### Calculated lattice parameter a, density of states near the Fermi level and Fermi velocity of crystals with the antifluorite structure

We calculated the lattice parameter a, density of states near the Fermi level and Fermi velocity of 8 crystals with the antifluorite structure with HSE06, using VASP. The results are given in the table.

```
crystal,a (Å),DOS within 0.2 eV of the Fermi level (states/eV per atom),mean Fermi velocity (×10⁵ m/s)
Pt2Si,5.683,0.46,6.515
Ni2Si,5.246,0.49,6.736
Al2Co,5.587,0.47,7.838
Al2Pt,5.903,0.33,12.100
Al2Ru,5.802,0.33,9.700
Pd2Si,5.676,0.48,7.222
Cu2Ge,5.680,0.31,12.718
Al2Ir,5.850,0.36,10.112
```

The lattice parameter a ranges from 5.246 Å for Ni2Si to 5.903 Å for Al2Pt. The density of states near the Fermi level tends to fall as the lattice parameter a rises. Compare Al2Ir and Cu2Ge. The lattice parameter a is 5.850 Å for Al2Ir and 5.680 Å for Cu2Ge. The density of states near the Fermi level of Al2Ir, 0.36 states/eV per atom, is nevertheless higher than that of Cu2Ge, 0.31 states/eV per atom. For the 3 crystals that contain silicon, the mean lattice parameter a is 5.535 Å, against 5.764 Å for the rest.